The following table gives distance to the site's neighbours and change in volume per atom for 12 point defects in crystals that contain antimony, as calculated by UPET at the PET-MAD-S 1.6 level.

| crystal | crystal structure | defect | mean distance to neighbours (Å) | change in volume (%) |
|---|---|---|---|---|
| In2SbN | P-4m2 | As-doped, cell of 32 atoms | 2.685 | 3.602 |
| Al2Ga3Sb3As2 | R3m | 11.1% Ge | 2.648 | 0.180 |
| InAlSb2 | P-4m2 | 25% Cd, −2.25% biaxial strain in the (001) plane | 2.767 | 0.110 |
| AlSb | zinc blende | 12.5% Te | 2.779 | 0.196 |
| Al2GaInSb4 | P3m1 | Cd-doped, cell of 32 atoms | 2.750 | -0.281 |
| Ag3Sb | Pmm2 | 8.33% Zn | 3.005 | -0.273 |
| CaMg2Sb2 | P-3m1 | 25% Ge | 2.924 | -3.211 |
| NiCuSb2 | P-3m1 | 16.7% Al | 2.723 | 2.900 |
| Li3LaSbP | P3m1 | 16.7% Mg | 2.921 | 0.086 |
| Ga2SbP | P3m1 | Te-doped, cell of 36 atoms | 2.691 | 0.480 |
| GaBSb2 | R3m | 25% Sn | 2.719 | 3.436 |
| Mg6CuSb | Amm2 | 2.08% In | 3.129 | -0.026 |

- Change in volume per atom: maximum 3.602 % for As-doped In2SbN, minimum -3.211 % for CaMg2Sb2 with 25% Ge.
- Distance to the site's neighbours and change in volume per atom tend to move in opposite directions across the table.
- NiCuSb2 with 16.7% Al departs from the tendency relative to Al2Ga3Sb3As2 with 11.1% Ge: distance to the site's neighbours 2.723 Å against 2.648 Å, change in volume per atom 2.900 % against 0.180 %. Its change in volume per atom is thus larger although its distance to the site's neighbours is larger.
- Another case: Li3LaSbP with 16.7% Mg has a larger distance to the site's neighbours than Cd-doped Al2GaInSb4 (2.921 Å vs. 2.750 Å), while the change in volume per atom of Li3LaSbP with 16.7% Mg (0.086 %) is larger than that of Cd-doped Al2GaInSb4 (-0.281 %).
- CaMg2Sb2 with 25% Ge and Li3LaSbP with 16.7% Mg have nearly the same distance to the site's neighbours (2.924 Å and 2.921 Å) but clearly different change in volume per atom (-3.211 % and 0.086 %).